The table lists the densities of states near the Fermi level of 12 crystals that contain gold, calculated with PW91 in FLEUR MaX-R8.1. The structures used here come from an earlier relaxation with PBE. Of the listed quantities, the mean atomic mass is the one that does not depend on the calculations, since the formula determines it.

| crystal | structure | DOS within 0.2 eV of the Fermi level (states/eV per atom) | mean atomic mass (u) |
|---|---|---|---|
| Au5Sn | R32 | 0.28 | 183.93 |
| AuPd3 | Cu3Au type | 1.32 | 129.06 |
| In2Au | R3m | 0.44 | 142.20 |
| CuAuPtSn | F-43m | 0.42 | 143.58 |
| AuPdSn2 | P-3m1 | 0.37 | 135.20 |
| NiAuSn2 | P-3m1 | 0.47 | 123.27 |
| AuSn | NiAs type | 0.33 | 157.84 |
| In3Au3Sb2 | Pmm2 | 0.45 | 147.36 |
| InAu | Cmmm | 0.41 | 155.89 |
| AgAuSn2 | P-3m1 | 0.38 | 135.56 |
| CuAu5 | R32 | 0.32 | 174.73 |
| LuAuSn | half-Heusler | 0.08 | 163.55 |

Of the crystals in the table, AuPd3 has the highest density of states near the Fermi level (1.32 states/eV per atom) and LuAuSn has the lowest density of states near the Fermi level (0.08 states/eV per atom). Crystals with a higher density of states near the Fermi level tend to have a lower mean atomic mass, though not without exception. Compare In3Au3Sb2 with AuPdSn2: the density of states near the Fermi level is higher for In3Au3Sb2 (0.45 states/eV per atom) than for AuPdSn2 (0.37 states/eV per atom), while the mean atomic mass of In3Au3Sb2 (147.36 u) is higher than that of AuPdSn2 (135.20 u). This is an exception to the tendency.